Calculated change in volume per atom and substitution energy of point defects in crystals that contain tantalum

We consider here 14 point defects in crystals that contain tantalum, whose change in volume per atom and substitution energy were computed with PET-OMat-S in UPET 0.3.1 and are listed in the table that follows.

\begin{tabular}{lrrrr}
\hline
crystal & crystal structure & defect & change in volume (\%) & substitution energy (eV) \\
\hline
TaC & rock salt & P-doped, cell of 32 atoms & 3.09 & 1.7 \\
TiTa3C4 & Pmmm & Sc-doped, cell of 32 atoms & 0.33 & -0.6 \\
TiTaC2 & R-3m & N-doped, cell of 28 atoms & -0.23 & -1.3 \\
NaLiTa2O6 & R3 & Cd-doped, cell of 40 atoms & 1.82 & 2.9 \\
TiTa2WSi4 & Pmm2 & Nb-doped, cell of 32 atoms & 0.20 & -0.1 \\
TaV2 & cubic Laves & Ti-doped, cell of 24 atoms & 0.79 & 0.5 \\
Zr2Ta5C7 & C2/m & V-doped, cell of 28 atoms & -0.95 & 0.8 \\
TaNbCN & R3m & Zr-doped, cell of 28 atoms & 0.67 & -1.4 \\
Ti3TaSi8 & C222 & Mn-doped, cell of 24 atoms & -2.20 & 1.0 \\
TaNb2N3 & R32 & C-doped, −1\% biaxial strain in the (0001) plane, cell of 24 atoms & 0.07 & 1.4 \\
Ta2Ni & I4/mcm & Pt-doped, cell of 24 atoms & 1.79 & -0.6 \\
TaNbAl6 & Cmmm & Ge-doped, cell of 32 atoms & -0.02 & 0.6 \\
Ta & bcc & Pd-doped, cell of 32 atoms & -0.51 & -0.7 \\
TaNbCo4 & F-43m & Al-doped, cell of 24 atoms & 1.38 & -0.8 \\
\hline
\end{tabular}

At 3.09 %, the change in volume per atom of P-doped TaC is the largest in the table, whereas that of Mn-doped Ti3TaSi8, at -2.20 %, is the smallest. The change in volume per atom does not appear to follow the substitution energy in any consistent way here. Those crystals that contain titanium, 4 in number, average -0.48 % in change in volume per atom, whereas the rest average 0.81 %.